Longitudinal speed of sound and formation energy of crystals of space group Immm

The table holds the longitudinal speed of sound and formation energy of 6 crystals of space group Immm. All values are my own calculations with PBE, run in GPAW 26.7.0.

```
crystal     longitudinal speed of sound (km/s)  formation energy (eV/atom)
NaLi5CdCl8                                4.23                       -1.69
Mg6SiGe2                                  6.40                       -0.23
Hf2GeSnO8                                 6.52                       -2.49
YSc2N3                                    8.63                       -1.79
BaCa2F6                                   5.20                       -3.84
SiGeSn2O8                                 7.65                       -1.77
```

YSc2N3 has the highest longitudinal speed of sound in the table, 8.63 km/s, and NaLi5CdCl8 the lowest, 4.23 km/s. There is no clear tendency linking the longitudinal speed of sound to the formation energy among these crystals.